# Table: mean nearest-neighbour distance, net spin moment per atom and density of crystals of four elements

For 8 crystals of four elements, the mean nearest-neighbour distance, net spin moment per atom and density were calculated with PBEsol using the unnamed plane-wave code, and the results are collected in the table below. Note the mean atomic mass column: it comes straight from the formula rather than from the calculations. Bear in mind that these calculations say nothing about whether every crystal here can be synthesised. Some are known only as computed structures.

| crystal | structure | mean nearest-neighbour distance (Å) | net moment per atom (μB) | density (g/cm³) | mean atomic mass (u) |
|---|---|---|---|---|---|
| HfTi2NbO8 | Cmmm | 1.9909 | 0.06 | 6.10 | 41 |
| Hf5Cr2WN8 | Cm | 2.1609 | 0.12 | 12.53 | 81 |
| Co5PdSi5Ge | Pmm2 | 2.3343 | 0.16 | 7.29 | 51 |
| Fe4WTeO12 | Cmmm | 1.8821 | 0.26 | 6.96 | 40 |
| CsErSe3S | Aem2 | 2.6174 | 0.46 | 5.78 | 95 |
| YTa3Mn3Ge6 | P6mm | 2.5603 | 0.46 | 9.77 | 95 |
| NbAl2Co8Ag | P3m1 | 2.4234 | 0.61 | 8.40 | 61 |
| Fe2Co3Ni2Pd | Pmmm | 2.4644 | 1.46 | 9.52 | 64 |

The mean nearest-neighbour distance ranges from 1.8821 Å for Fe4WTeO12 to 2.6174 Å for CsErSe3S. The mean atomic mass and the mean nearest-neighbour distance broadly move together. A crystal with a higher mean atomic mass will usually have a larger mean nearest-neighbour distance, though not always. Hf5Cr2WN8 and NbAl2Co8Ag go against this tendency. The mean atomic mass is higher for Hf5Cr2WN8 (81 u) than for NbAl2Co8Ag (61 u), whereas the mean nearest-neighbour distance of Hf5Cr2WN8, 2.1609 Å, is smaller than that of NbAl2Co8Ag, 2.4234 Å.